Here we collect 6 crystals of space group Cmmm that contain magnesium together with their formation energy, mean nearest-neighbour distance, lattice parameter c and band gap. Every value was calculated with LDA, using GPAW.

\begin{tabular}{lrrrr}
\hline
crystal & formation energy (eV/atom) & mean nearest-neighbour distance (Å) & c (Å) & band gap (eV) \\
\hline
MgZnF4 & -3.1332 & 1.965 & 3.0481 & 4.85 \\
Mg6ZnCdO8 & -2.6089 & 2.066 & 2.9925 & 1.96 \\
MgZnO2 & -2.2832 & 1.919 & 3.2338 & 2.07 \\
Mg6ZnCdS8 & -1.3495 & 2.548 & 3.6242 & 0.82 \\
Mg6ZnCdSe8 & -1.0681 & 2.677 & 3.8052 & 0.18 \\
Li5Mg3 & -0.0571 & 2.890 & 4.7483 & 0.00 \\
\hline
\end{tabular}

Of all the crystals in the table, Li5Mg3 has the largest lattice parameter c, 4.7483 Å, and Mg6ZnCdO8 the smallest, 2.9925 Å. If we compare two crystals, the one with the higher formation energy will in most cases also have the larger lattice parameter c. Mg6ZnCdO8 and MgZnF4 go against this. Although Mg6ZnCdO8 has the higher formation energy of the two (-2.6089 eV/atom and -3.1332 eV/atom), its lattice parameter c of 2.9925 Å is smaller than the 3.0481 Å of MgZnF4. Along Mg6ZnCdO8 2.9925 Å, Mg6ZnCdS8 3.6242 Å, Mg6ZnCdSe8 3.8052 Å, where a single element moves down its group, the lattice parameter c increases steadily.